What the table holds is the minimum direct gap, ionisation energy, mean nearest-neighbour distance and electron affinity of 6 films with (010) faces, and every value comes from a PBE+D4 calculation run in CP2K 2026.2.

\begin{tabular}{lrrrrrr}
\hline
crystal & crystal structure & film & minimum direct gap (eV) & ionisation energy (eV) & mean nearest-neighbour distance (Å) & electron affinity (eV) \\
\hline
In3SbP2(010) & Imm2 & 13.1 Å & 0.434 & 4.6 & 2.60 & 4.2 \\
Cd2BiAs(010) & – & 8 Å, Bi at the surface & 0.443 & 4.0 & 2.74 & 3.7 \\
Cd2AsP(010) & – & 8 Å, P at the surface & 0.685 & 4.6 & 2.47 & 3.9 \\
CdAs(010) & – & 8 Å, As at the surface & 0.686 & 4.4 & 2.57 & 3.7 \\
Cd2SbAs(010) & – & 8 Å, Sb at the surface & 0.693 & 4.2 & 2.66 & 3.7 \\
Al2GaAs3(010) & Imm2 & 18.1 Å & 1.574 & 5.0 & 2.45 & 4.0 \\
\hline
\end{tabular}

If we look down the ionisation energy column, Al2GaAs3(010) has the highest ionisation energy, 5.0 eV, while Cd2BiAs(010) has the lowest ionisation energy, 4.0 eV. As a rough rule in this table, a higher ionisation energy goes along with a smaller mean nearest-neighbour distance, with some exceptions. Not every pair fits. With 4.6 eV, In3SbP2(010) has a higher ionisation energy than CdAs(010) (4.4 eV), and still its mean nearest-neighbour distance of 2.60 Å is larger than that of CdAs(010), 2.57 Å.